Table of formation energy and volume per atom, crystals of three elements

The following table contains the formation energy and volume per atom of 7 crystals of three elements. All values are calculated, using PBE in VASP 6.6.1.

| crystal | structure | formation energy (eV/atom) | volume per atom (Å³) |
|---|---|---|---|
| CrW3B8 | P3m1 | -0.352 | 8.91 |
| Li2Fe3B2 | Pbam | -0.108 | 9.41 |
| CoNi3Si2 | P-3m1 | -0.480 | 10.90 |
| Zr3Hf2N5 | R-3m | -1.762 | 11.95 |
| LiCo6Pb4 | R-3m | 0.345 | 16.80 |
| Ti2HgC2 | P4mm | -0.005 | 17.26 |
| Tl3BrCl2 | P-6m2 | -0.988 | 35.87 |

LiCo6Pb4 shows the highest formation energy, 0.345 eV/atom, whereas Zr3Hf2N5 shows the lowest, -1.762 eV/atom. The table does not suggest any clear connection between the formation energy and the volume per atom.